Point defects in crystals that contain nitrogen, calculated substitution energy, maximum atomic spin moment and distance to the site's neighbours

Each row gives substitution energy, maximum atomic spin moment and distance to the site's neighbours for one of 19 point defects in crystals that contain nitrogen. The values come from r2SCAN+rVV10 calculations in the unnamed plane-wave code.

```
crystal	crystal structure	defect	substitution energy (eV)	max. spin moment of an atom (μB)	mean distance to neighbours (Å)
Ag3SeNO3	R3c	Sb-doped, cell of 32 atoms	-0.8	0.098	1.92
ZnCN2	I-42d	Ge-doped, cell of 32 atoms	4.1	0.112	1.85
ZnSiN2	Pna2_1	In-doped, cell of 32 atoms	6.0	0.148	2.08
BN	P6_3/mmc	Pb-doped, cell of 48 atoms	8.1	0.170	2.23
ScAl2In3N6	P31m	Hg-doped, cell of 36 atoms	3.8	0.204	2.24
AlGa2In3N6	Cm	Hg-doped, cell of 36 atoms	4.7	0.222	2.25
ZnAlNO	Pmc2_1	As-doped, cell of 32 atoms	7.6	0.304	2.31
HgCN2	P2_1/c	As-doped, cell of 32 atoms	2.8	0.319	1.76
Si3N4	P6_3/m	C-doped, cell of 42 atoms	3.7	0.402	1.81
Hf3N4	I-43d	Ir-doped, cell of 28 atoms	7.5	0.408	2.31
PdN2O6	P2_1/c	Ge-doped, cell of 36 atoms	-1.3	0.471	1.70
Si2N2O	Cmc2_1	Cd-doped, cell of 40 atoms	9.1	0.503	2.12
SiN2	Pa-3	Co-doped, cell of 48 atoms	3.2	0.799	1.92
Ge3N4	P6_3/m	Cu-doped, cell of 42 atoms	4.9	0.861	1.88
GaN	wurtzite	Rh-doped, cell of 36 atoms	5.0	1.114	2.06
Co3CuN	Pm-3m	B-doped, cell of 40 atoms	1.2	1.664	1.88
AlN	zinc blende	Ni-doped, cell of 54 atoms	5.0	1.740	1.94
MoN	WC type	Cr-doped, cell of 36 atoms	-0.5	2.662	2.19
MnCN2	R-3m	Ge-doped, cell of 32 atoms	5.0	4.357	1.78
```

Knowing the distance to the site's neighbours of a crystal here says little about its maximum atomic spin moment. Ge-doped MnCN2 and Sb-doped Ag3SeNO3 mark the two ends of the maximum atomic spin moment range. The value is 4.357 μB for Ge-doped MnCN2 and 0.098 μB for Sb-doped Ag3SeNO3. All defects are neutral, and their energies refer to atoms exchanged with the pure elements.